In a series of SevenNet calculations with SevenNet-l3i5+D3(BJ), the transverse speed of sound, volume per atom and elastic constant C44 were determined for 11 crystals of space group P4/mmm that contain oxygen, and the table summarizes the outcome. Calculations of this kind do not show whether all of these crystals can actually be made, and some of them exist only on paper.

| crystal | transverse speed of sound (km/s) | volume per atom (Å³) | C44 (GPa) |
|---|---|---|---|
| Sr2NbAlO6 | 4.34 | 12.260 | 98.52 |
| NaYSn2O6 | 3.70 | 13.006 | 59.41 |
| NaLaSn2O6 | 3.54 | 13.375 | 61.58 |
| Ba2ZrSnO6 | 3.78 | 14.786 | 85.82 |
| Ba2ZrPbO6 | 3.28 | 15.625 | 66.99 |
| NaSn2BiO6 | 3.18 | 13.269 | 58.44 |
| BaCaHf2O6 | 3.49 | 14.100 | 65.01 |
| Ca2TiSiO6 | 5.45 | 10.416 | 123.78 |
| LaLuAl2O6 | 3.94 | 10.305 | 132.55 |
| LaAl2BiO6 | 3.86 | 10.796 | 143.17 |
| KNaTa2O6 | 3.98 | 12.674 | 73.50 |

As a rule, though not without exceptions, the crystals with a higher transverse speed of sound are those with a smaller volume per atom. Not all crystals follow the trend, as Ba2ZrSnO6 and NaSn2BiO6 show. The transverse speed of sound is higher for Ba2ZrSnO6 (3.78 km/s versus 3.18 km/s), but the volume per atom of Ba2ZrSnO6, 14.786 Å³, is larger than that of NaSn2BiO6, 13.269 Å³. In the results for Sr2NbAlO6 and LaLuAl2O6, the expected ordering is broken once more, as the volume per atom of Sr2NbAlO6, 12.260 Å³, is larger than the 10.305 Å³ of LaLuAl2O6, even though Sr2NbAlO6 has the higher transverse speed of sound, with 4.34 km/s compared with 3.94 km/s. Of all the crystals listed, Ca2TiSiO6 shows the highest transverse speed of sound (5.45 km/s) and NaSn2BiO6 the lowest (3.18 km/s).